## Table of mean nearest-neighbour distance and density of states near the Fermi level for films that contain carbon

The mean nearest-neighbour distance and density of states near the Fermi level given here for 18 films that contain carbon are results of PBE calculations run in GPAW 26.7.0.

| crystal | crystal structure | film | mean nearest-neighbour distance (Å) | DOS within 0.2 eV of the Fermi level (states/eV per atom) |
|---|---|---|---|---|
| FeBC(10-10) | P6_3mc | 4.7 Å | 1.6860 | 0.51 |
| MoSi3C4(11-20) | P3m1 | 4.7 Å | 1.8433 | 0.29 |
| MoSiC2(11-20) | R3m | 7.8 Å | 1.8950 | 0.47 |
| Si2GeC(11-20) | R3m | 5.1 Å | 2.0080 | 0.33 |
| CaGa2C2(110) | P2/m | 10.2 Å | 2.0553 | 0.24 |
| Ti2C(001) | Fd-3m | 6.5 Å | 2.0810 | 0.79 |
| Ti2CN(110) | P4/mmm | 6.4 Å | 2.0970 | 0.32 |
| TaNbC(11-20) | P3m1 | 4.7 Å | 2.1046 | 0.84 |
| Si4C(110) | C2/m | 9.5 Å | 2.1176 | 0.26 |
| Nb2C(11-20) | CdI2 type | 7.8 Å | 2.1191 | 0.64 |
| Ti3Ta2NbC6(100) | C2/m | 14.0 Å | 2.1533 | 0.37 |
| TaNb2C3(001) | I4/mmm | 6.7 Å | 2.1667 | 0.38 |
| Ta5WC6(010) | Cmmm | 13.4 Å | 2.1717 | 0.39 |
| TaC(110) | rock salt | 9.5 Å | 2.1729 | 0.37 |
| Ta3NbC4(110) | P4/mmm | 11.2 Å | 2.1805 | 0.33 |
| ZrNbC2(001) | – | 9 Å, Zr at the surface | 2.2297 | 0.28 |
| SiSn2C(11-20) | P3m1 | 5.9 Å | 2.2845 | 0.54 |
| ZrC(001) | rock salt | 11.8 Å | 2.3037 | 0.17 |

The largest mean nearest-neighbour distance in the table belongs to ZrC(001), at 2.3037 Å, and the smallest to FeBC(10-10), at 1.6860 Å. The table shows no clear relation between the mean nearest-neighbour distance and the density of states near the Fermi level.